### Distance to the site's neighbours and change in volume per atom for a set of point defects in crystals that contain germanium

The data set covers 8 point defects in crystals that contain germanium. For each of them it gives the distance to the site's neighbours and change in volume per atom, calculated with SevenNet-l3i5+D3(BJ) using SevenNet 0.13.0.

| crystal | crystal structure | defect | mean distance to neighbours (Å) | change in volume (%) |
|---|---|---|---|---|
| Si5GeN8 | Pm | S-doped, cell of 42 atoms | 2.1200 | 2.32 |
| Li2ZnGeO4 | Pc | 12.5% N | 1.9970 | 0.95 |
| GeO2 | P4_2/mnm | Si-doped, cell of 24 atoms | 1.8179 | -2.45 |
| Zn4GeSnO8 | F-43m | Sb-doped, cell of 28 atoms | 2.2615 | 5.53 |
| Si3GeSn4 | Pmm2 | 16.7% As | 2.5854 | 1.50 |
| SiGe3 | C2/m | P-doped, cell of 48 atoms | 2.4012 | -0.02 |
| ZrGe3O8 | Immm | Nb-doped, cell of 24 atoms | 2.0269 | 3.50 |
| Co4Si3Ge | R3 | Al-doped, cell of 32 atoms | 2.6008 | 2.00 |

Between distance to the site's neighbours and change in volume per atom there is no evident trend across the listed crystals. The 4 crystals that contain oxygen have a mean distance to the site's neighbours of 2.0258 Å. For the others, the mean is 2.4268 Å. At the top end of the distance to the site's neighbours range stands Al-doped Co4Si3Ge with 2.6008 Å. The bottom end is Si-doped GeO2 with 1.8179 Å.